This table reports calculated volume per atom, formation energy and density for 11 crystals of space group I4/mmm. The calculations used SevenNet-0 in SevenNet.

```
crystal   volume per atom (Å³)  formation energy (eV/atom)  density (g/cm³)
Si2Sn                     20.5                      0.3118             4.72
Ti3Nb                     17.6                      0.0282             5.57
InAu3Bi2                  26.1                     −0.0281            11.91
Nb2Mo3                    16.8                     −0.1825             9.34
CeNi2Ge2                  16.7                     −0.6966             8.00
La2Bi                     34.5                     −0.7602             7.82
HfRu2Si2                  15.6                     −0.7842             9.31
Nb4N3                     12.2                     −0.9388             8.04
Hf2Nb3N5                  11.4                     −1.3385            10.30
Ba2IrO4                   15.9                     −1.9148             7.91
MgPb2F6                   14.2                     −2.7117             7.17
```

Across the table, volume per atom and formation energy tend to increase together: crystals with a larger volume per atom mostly have a higher formation energy. La2Bi and Ti3Nb run counter to this trend. The volume per atom is 34.5 Å³ for La2Bi and 17.6 Å³ for Ti3Nb, whereas the formation energy is −0.7602 eV/atom and 0.0282 eV/atom, so that the formation energy of La2Bi is lower despite its larger volume per atom. With 0.3118 eV/atom, Si2Sn shows the highest formation energy of the crystals listed, whereas MgPb2F6 shows the lowest formation energy, −2.7117 eV/atom.